For 8 crystals of space group Pnma that contain gallium, volume per atom and band gap were computed at the r2SCAN level with VASP, as listed below.

```json
[
  {"crystal": "ScGaO3", "volume per atom (Å³)": 10.1, "band gap (eV)": 5.1},
  {"crystal": "AlGaO3", "volume per atom (Å³)": 9.3, "band gap (eV)": 3.6},
  {"crystal": "GaInO3", "volume per atom (Å³)": 10.6, "band gap (eV)": 2.4},
  {"crystal": "Ga2Se3", "volume per atom (Å³)": 25.9, "band gap (eV)": 1.6},
  {"crystal": "AlGa", "volume per atom (Å³)": 17.8, "band gap (eV)": 0.0},
  {"crystal": "ThGa", "volume per atom (Å³)": 25.7, "band gap (eV)": 0.0},
  {"crystal": "GaAu", "volume per atom (Å³)": 17.7, "band gap (eV)": 0.0},
  {"crystal": "GaRu", "volume per atom (Å³)": 14.7, "band gap (eV)": 0.0}
]
```

- The volume per atom and the band gap tend to move in opposite directions across the table.
- The trend breaks for Ga2Se3 and GaAu. Although the volume per atom of Ga2Se3 is larger, at 25.9 Å³ against 17.7 Å³, its band gap of 1.6 eV is larger than the 0.0 eV of GaAu.
- Averaged over the 3 crystals that contain oxygen, the band gap is 3.7 eV. The remaining entries average 0.3 eV.